The table lists 15 crystals that contain vanadium. For each, the Poisson's ratio and shear modulus come from PET-MAD-S 1.6 calculations run in UPET 0.3.1.

```
crystal,Poisson's ratio,shear modulus (GPa)
TaV2B6 (R-3m),0.14,228.0
HfVN2 (P-6m2),0.23,185.1
VMoN2 (Imm2),0.23,182.6
VWB4 (Pmmm),0.22,175.4
ZrTi2VC4 (C2/m),0.21,163.9
TiV3Rh12 (Im-3m),0.26,135.9
Ti2NbVN4 (Cmmm),0.30,127.7
TiVW2C2 (Pm),0.33,104.2
NbVC (I-4m2),0.30,83.2
TiVC (R3m),0.36,49.9
Li2NbVO6 (R3),0.29,49.1
V6BiSb3 (R3m),0.34,38.7
VAu3 (P4/mmm),0.39,33.5
Nb7V (I4/mmm),0.44,13.9
Na3VSe4 (I-43m),0.38,6.7
```

- Of the crystals in the table, TaV2B6 has the highest shear modulus, 228.0 GPa, and Na3VSe4 the lowest shear modulus, 6.7 GPa.
- In most cases, the crystal with the higher Poisson's ratio has the lower shear modulus.
- TiVW2C2 and Li2NbVO6 go against this. The Poisson's ratio of TiVW2C2 is higher (0.33 against 0.29), but its shear modulus is higher (104.2 GPa against 49.1 GPa).